Calculations with PBEsol, run in VASP 6.6.1, supply the maximum atomic spin moment and formation energy of the 8 crystals that contain magnesium in the table. The mean atomic mass in the table follows from the formula and not from the calculations.

```
crystal      structure  max. spin moment of an atom (μB)  formation energy (eV/atom)  mean atomic mass (u)
Li2MgMnPd4        R-3m                             3.827                       -0.43                 64.85
Mg2Cd3Co3O8         Pm                             2.534                       -1.25                 43.16
Mg2CdCoO4           Pm                             2.509                       -1.72                 35.49
MgMn4CuO8        F-43m                             2.156                       -1.76                 31.11
Mg3Zn2CuO6          Cm                             0.602                       -1.90                 30.27
MgCuO2          Pmn2_1                             0.473                       -1.54                 29.96
MgCo4O8            R3m                             2.683                       -1.26                 29.85
MgCoO2          Pmn2_1                             2.508                       -1.62                 28.81
```

Li2MgMnPd4 has the largest maximum atomic spin moment in the table, 3.827 μB, and MgCuO2 the smallest, 0.473 μB. The maximum atomic spin moment and the formation energy mostly rise together in this table. Compare Mg2CdCoO4 with MgCuO2: the maximum atomic spin moment of Mg2CdCoO4, 2.509 μB, exceeds that of MgCuO2, 0.473 μB, yet the formation energy of Mg2CdCoO4, -1.72 eV/atom, is lower than the -1.54 eV/atom of MgCuO2. Averaged over the 3 crystals that contain copper, the maximum atomic spin moment comes to 1.077 μB, compared with 2.812 μB for the rest.